### On the density of states near the Fermi level, formation energy and volume per atom of crystals that contain hafnium

The table below lists the density of states near the Fermi level, formation energy and volume per atom of 8 crystals that contain hafnium, as calculated with PBEsol in Quantum ESPRESSO. Calculations of this type could not tell whether each of the crystals was possible to make, and a number of them existed only on paper.

| crystal | structure | DOS within 0.2 eV of the Fermi level (states/eV per atom) | formation energy (eV/atom) | volume per atom (Å³) |
|---|---|---|---|---|
| Hf2SiGe | Pmmm | 0.4 | -0.53 | 17.68 |
| HfAlTlAs2 | P-4m2 | 0.7 | -0.16 | 26.05 |
| HfTaVN3 | P3m1 | 0.6 | -1.38 | 10.12 |
| HfNbMo2N4 | P2/m | 0.4 | -1.03 | 10.43 |
| Hf2GaRh | Pmmm | 0.8 | -0.61 | 17.22 |
| HfGa2Co2 | I4/mmm | 0.5 | -0.29 | 14.22 |
| Sr2HfTaO6 | I4/m | 0.2 | -3.20 | 13.11 |
| HfTiSi2Ge2 | F222 | 0.3 | -0.55 | 15.63 |

The table showed a tendency for the formation energy to be higher in crystals where the volume per atom was larger. Compared with HfGa2Co2, Hf2GaRh had a larger volume per atom, 17.22 Å³ against 14.22 Å³, and yet a lower formation energy, -0.61 eV/atom against -0.29 eV/atom, contrary to the tendency. The formation energy ranged from -3.20 eV/atom for Sr2HfTaO6 to -0.16 eV/atom for HfAlTlAs2.